The table lists the minimum direct gap and ionisation energy of 10 films with (11-20) faces that contain fluorine. All values were calculated with r2SCAN in VASP. Before these calculations, all structures had been relaxed with PBE.

```
crystal,crystal structure,film,minimum direct gap (eV),ionisation energy (eV)
BaSnF6(11-20),R-3,7.6 Å,6.1,9.9
LuF3(11-20),P-3m1,7.7 Å,7.6,9.2
Rb2SnF6(11-20),P-3m1,9.3 Å,5.8,8.6
CaClF(11-20),P6_3/mmc,7.8 Å,6.1,7.4
KCaCO3F(11-20),P-6m2,10.3 Å,4.7,6.0
CsNaF2(11-20),R-3m,9.5 Å,5.3,5.7
CsRbF2(11-20),R-3m,8.4 Å,5.1,5.5
BaCeO2F2(11-20),R3m,4.1 Å,2.4,5.4
Pb2PF(11-20),R-3m,8.3 Å,0.7,4.2
CsLaNF(11-20),R3m,7.7 Å,1.0,1.9
```

The ionisation energy of BaSnF6(11-20) is the highest in this set, at 9.9 eV. At the other end, CsLaNF(11-20) has an ionisation energy of 1.9 eV. Crystals with a larger minimum direct gap tend to have a higher ionisation energy. The trend is not strict. Compare LuF3(11-20) with BaSnF6(11-20). The minimum direct gap is 7.6 eV for LuF3(11-20) and 6.1 eV for BaSnF6(11-20). The ionisation energy, however, is 9.2 eV for LuF3(11-20) and 9.9 eV for BaSnF6(11-20), so that of LuF3(11-20) is lower. Splitting the table helps here. The 3 crystals that contain caesium average 4.4 eV in ionisation energy, and the rest average 7.2 eV.